**Effective hole mass and band gap of crystals of four elements**

The table lists the effective hole mass and band gap of 7 crystals of four elements, calculated with rev-vdW-DF2 in VASP 6.6.1. All values refer to crystal structures that had been relaxed with PBE+D3(BJ) in an earlier step. No calculation is needed for the mean atomic mass, which follows from the composition given by the formula.

```
crystal       structure  hole mass (mₑ)  band gap (eV)  mean atomic mass (u)
Bi2SI2O           P-4m2             0.9          1.154                 120.0
WMoSe2S2             Pm             0.8          0.711                  83.6
WMoTeSe3         Pmn2_1             1.1          0.676                 107.4
ZrHfSeS5             Pm             0.6          0.635                  63.6
HfPtSe2S2          P2/m             0.5          0.427                  99.3
AlGa2In9Se12       P31m             0.1          0.364                  89.5
ZrPtSe2S2          P2/m             0.5          0.331                  84.7
```

A larger effective hole mass is, for most entries, accompanied by a larger band gap. The trend does not hold for WMoTeSe3 and Bi2SI2O. Although the effective hole mass of WMoTeSe3, 1.1 mₑ, is larger than that of Bi2SI2O, 0.9 mₑ, the band gap of WMoTeSe3 (0.676 eV) is smaller than that of Bi2SI2O (1.154 eV). Among these crystals, Bi2SI2O has the largest band gap (1.154 eV) and ZrPtSe2S2 the smallest band gap (0.331 eV).